FLEUR calculations with PBEsol gave the band gaps of the 14 crystals that contain potassium tabulated below. Geometries come from a prior relaxation with PBE. Mean atomic masses follow from the formulas, not from the calculations.

\begin{tabular}{lrrr}
\hline
crystal & structure & mean atomic mass (u) & band gap (eV) \\
\hline
KLiO & half-Heusler & 20.7 & 2.3 \\
K2FeAgH6 & P4/mmm & 24.8 & 0.0 \\
KLiNb2O6 & R3 & 32.8 & 2.6 \\
K2AgSbCl6 & Fm-3m & 52.1 & 1.2 \\
KNb2BiO6 & P4/mmm & 53.0 & 0.0 \\
KSbS2 & R-3m & 56.2 & 0.9 \\
K2LuAgCl6 & Fm-3m & 57.4 & 3.2 \\
KLaIrO4 & I4mm & 62.0 & 0.0 \\
K2Ge2SbP & P3m1 & 62.7 & 0.0 \\
K2Te & antifluorite & 68.6 & 2.0 \\
KLaBr4 & R-3m & 82.9 & 3.2 \\
K4AgAuSb2 & C2/m & 88.1 & 1.0 \\
K3LuI6 & Fm-3m & 105.4 & 3.1 \\
K2Pb7 & P-3m1 & 169.8 & 0.0 \\
\hline
\end{tabular}

In this table, the band gap does not follow the mean atomic mass in any clear way.